Calculated minimum direct gap, electron affinity and ionisation energy of films that contain oxygen

We calculated the minimum direct gap, electron affinity and ionisation energy of 18 films that contain oxygen. The method was PBE+D3(BJ), and the program was CP2K 2026.2. The structures used here come from an earlier relaxation with PBE.

| crystal | crystal structure | film | minimum direct gap (eV) | electron affinity (eV) | ionisation energy (eV) |
|---|---|---|---|---|---|
| Mg3Zn2O5(010) | Immm | 6.4 Å | 2.31 | 2.87 | 5.178 |
| GaInO3(0001) | R-3 | 19.1 Å | 1.51 | 4.71 | 6.213 |
| La4S5O(010) | Cm | 8.6 Å | 2.32 | 2.03 | 4.349 |
| LaLuO3(100) | Pnma | 12.0 Å | 3.12 | 2.13 | 5.235 |
| SiO2(110) | C222_1 | 13.2 Å | 1.70 | 4.86 | 6.557 |
| La2O3(0001) | P-3m1 | 12.4 Å | 4.14 | 1.51 | 5.571 |
| Cs2O(11-20) | R-3m | 8.5 Å | 0.67 | 1.39 | 2.018 |
| Mg2ZnO3(010) | Immm | 8.6 Å | 2.34 | 2.76 | 5.104 |
| AlInO3(11-20) | R3c | 7.8 Å | 1.67 | 5.00 | 6.662 |
| MgZn5O6(10-10) | P31m | 14.8 Å | 1.35 | 4.95 | 6.298 |
| NaSbO3(10-11) | R-3 | 13.5 Å | 1.69 | 4.63 | 6.307 |
| CsLiTeO4(100) | I-4 | 6.0 Å | 3.10 | 2.61 | 5.713 |
| Na2Ag2TeO(100) | Cmm2 | 16.3 Å | 1.58 | 2.67 | 4.238 |
| Lu2O3(0001) | P-3m1 | 11.5 Å | 3.79 | 2.79 | 6.477 |
| MgZnO2(11-20) | P3m1 | 8.2 Å | 2.11 | 3.63 | 5.732 |
| LaCuSO(100) | P4/nmm | 8.0 Å | 1.93 | 2.23 | 3.970 |
| SnSiO4(100) | P2_1 | 4.6 Å | 2.84 | 5.19 | 7.979 |
| BaMgC2O6(11-20) | R-3m | 5.1 Å | 3.93 | 2.41 | 6.344 |

Of all crystals here, SnSiO4(100) has the highest ionisation energy. Its value is 7.979 eV. The lowest ionisation energy belongs to Cs2O(11-20), with 2.018 eV. The electron affinity and the ionisation energy tend to rise together. A larger electron affinity usually comes with a higher ionisation energy. Compare Mg3Zn2O5(010) and BaMgC2O6(11-20): electron affinity 2.87 eV and 2.41 eV, ionisation energy 5.178 eV and 6.344 eV. Here the crystal with the larger electron affinity has the lower ionisation energy, against the trend.